**Crystals that contain carbon: Poisson's ratio, Young's modulus, formation energy and minimum optical phonon frequency**

For 16 crystals that contain carbon, Poisson's ratio, Young's modulus, formation energy and minimum optical phonon frequency were calculated with PBEsol using the unnamed code. The results are given below.

```json
[
  {"crystal": "MgCO3 (R-3c)", "Poisson's ratio": 0.2525, "Young's modulus (GPa)": 164.73, "formation energy (eV/atom)": -2.123, "min. optical phonon at Γ (cm⁻¹)": 209.8},
  {"crystal": "Hf2TaC2N (P-3m1)", "Poisson's ratio": 0.2150, "Young's modulus (GPa)": 492.50, "formation energy (eV/atom)": -1.248, "min. optical phonon at Γ (cm⁻¹)": 107.1},
  {"crystal": "TiAlCN (R3m)", "Poisson's ratio": 0.2277, "Young's modulus (GPa)": 406.57, "formation energy (eV/atom)": -0.900, "min. optical phonon at Γ (cm⁻¹)": 148.8},
  {"crystal": "ZrHfAsC (P3m1)", "Poisson's ratio": 0.3690, "Young's modulus (GPa)": 132.31, "formation energy (eV/atom)": -0.872, "min. optical phonon at Γ (cm⁻¹)": 146.9},
  {"crystal": "Ta6C5 (C2/m)", "Poisson's ratio": 0.2335, "Young's modulus (GPa)": 462.13, "formation energy (eV/atom)": -0.719, "min. optical phonon at Γ (cm⁻¹)": 124.2},
  {"crystal": "ScNbC2 (R-3m)", "Poisson's ratio": 0.2091, "Young's modulus (GPa)": 417.88, "formation energy (eV/atom)": -0.693, "min. optical phonon at Γ (cm⁻¹)": 209.1},
  {"crystal": "Ti3Mo3P4C2 (P-3m1)", "Poisson's ratio": 0.2546, "Young's modulus (GPa)": 315.32, "formation energy (eV/atom)": -0.686, "min. optical phonon at Γ (cm⁻¹)": 78.3},
  {"crystal": "TiV3Al2C2 (P3m1)", "Poisson's ratio": 0.1932, "Young's modulus (GPa)": 320.06, "formation energy (eV/atom)": -0.627, "min. optical phonon at Γ (cm⁻¹)": 107.4},
  {"crystal": "HfV2C3 (P-3m1)", "Poisson's ratio": 0.2115, "Young's modulus (GPa)": 507.12, "formation energy (eV/atom)": -0.611, "min. optical phonon at Γ (cm⁻¹)": 140.8},
  {"crystal": "Ta2VMoC2 (P3m1)", "Poisson's ratio": 0.2825, "Young's modulus (GPa)": 342.48, "formation energy (eV/atom)": -0.499, "min. optical phonon at Γ (cm⁻¹)": 81.9},
  {"crystal": "V3Ga2WC2 (P3m1)", "Poisson's ratio": 0.2356, "Young's modulus (GPa)": 319.59, "formation energy (eV/atom)": -0.467, "min. optical phonon at Γ (cm⁻¹)": 86.0},
  {"crystal": "NbWC (Pmn2_1)", "Poisson's ratio": 0.2731, "Young's modulus (GPa)": 411.11, "formation energy (eV/atom)": -0.377, "min. optical phonon at Γ (cm⁻¹)": 132.3},
  {"crystal": "NbRuMoC (P-6m2)", "Poisson's ratio": 0.3109, "Young's modulus (GPa)": 314.68, "formation energy (eV/atom)": -0.197, "min. optical phonon at Γ (cm⁻¹)": 59.0},
  {"crystal": "ZrAlSiC (P4/mmm)", "Poisson's ratio": 0.4012, "Young's modulus (GPa)": 73.92, "formation energy (eV/atom)": 0.241, "min. optical phonon at Γ (cm⁻¹)": -274.1},
  {"crystal": "VMo2SiC4 (P3m1)", "Poisson's ratio": 0.3697, "Young's modulus (GPa)": 165.49, "formation energy (eV/atom)": 0.281, "min. optical phonon at Γ (cm⁻¹)": 113.9},
  {"crystal": "GeSn2C (P6_3mc)", "Poisson's ratio": 0.3086, "Young's modulus (GPa)": 82.83, "formation energy (eV/atom)": 0.654, "min. optical phonon at Γ (cm⁻¹)": 35.1}
]
```

Crystals with a higher Young's modulus mostly have a lower Poisson's ratio. Compare Ta6C5 (Young's modulus 462.13 GPa, Poisson's ratio 0.2335) with TiV3Al2C2 (Young's modulus 320.06 GPa, Poisson's ratio 0.1932). Here the crystal with the higher Young's modulus has the higher Poisson's ratio. Poisson's ratio ranges from 0.1932 for TiV3Al2C2 to 0.4012 for ZrAlSiC. The Young's modulus is almost equal for MgCO3 (164.73 GPa) and VMo2SiC4 (165.49 GPa). The Poisson's ratio, however, differs clearly: 0.2525 against 0.3697. For the subset of 3 crystals that contain titanium, the average Poisson's ratio is 0.2252. The complementary subset averages 0.2825. Phonon frequencies are tabulated in the usual convention, with imaginary frequencies entered as negative numbers. Any negative entry therefore marks the structure as unstable in its present form.